## Table of transverse speed of sound, formation energy and estimated Vickers hardness: crystals of space group Pm

Using UPET at the PET-OMat-S level, I obtained the transverse speed of sound, formation energy and estimated Vickers hardness of 10 crystals of space group Pm, as listed below.

\begin{tabular}{lrrr}
\hline
crystal & transverse speed of sound (km/s) & formation energy (eV/atom) & estimated Vickers hardness (GPa) \\
\hline
AlGaIn4Sb6 & 1.92 & -0.111 & 2.88 \\
Al3In5Sb6As2 & 2.15 & -0.149 & 3.44 \\
Al3GaInSb5 & 2.32 & -0.125 & 3.75 \\
Al3In3SbAs2P3 & 2.69 & -0.323 & 4.65 \\
Al2GaSb2As & 2.65 & -0.217 & 4.67 \\
Al2Ga2Sb2AsP & 2.74 & -0.244 & 4.88 \\
Al8SbAs7 & 3.23 & -0.423 & 5.80 \\
AlGa3In2P6 & 3.18 & -0.373 & 6.08 \\
Al4AsP2N & 3.99 & -0.563 & 6.99 \\
AlGa2BP2N2 & 4.47 & -0.382 & 12.12 \\
\hline
\end{tabular}

Among these crystals, the transverse speed of sound of AlGa2BP2N2 is highest, at 4.47 km/s, while that of AlGaIn4Sb6 is lowest, at 1.92 km/s. Crystals with a higher transverse speed of sound mostly have a higher estimated Vickers hardness as well. The tendency does not hold for Al3In3SbAs2P3 and Al2GaSb2As: although the transverse speed of sound of Al3In3SbAs2P3 (2.69 km/s) is higher than that of Al2GaSb2As (2.65 km/s), the estimated Vickers hardness of Al3In3SbAs2P3 (4.65 GPa) is lower than that of Al2GaSb2As (4.67 GPa). Averaged over the 7 crystals that contain antimony, the transverse speed of sound is 2.53 km/s. The remaining crystals average 3.88 km/s.

Some of these crystals exist only on paper, and calculations like mine do not show which of them can be made.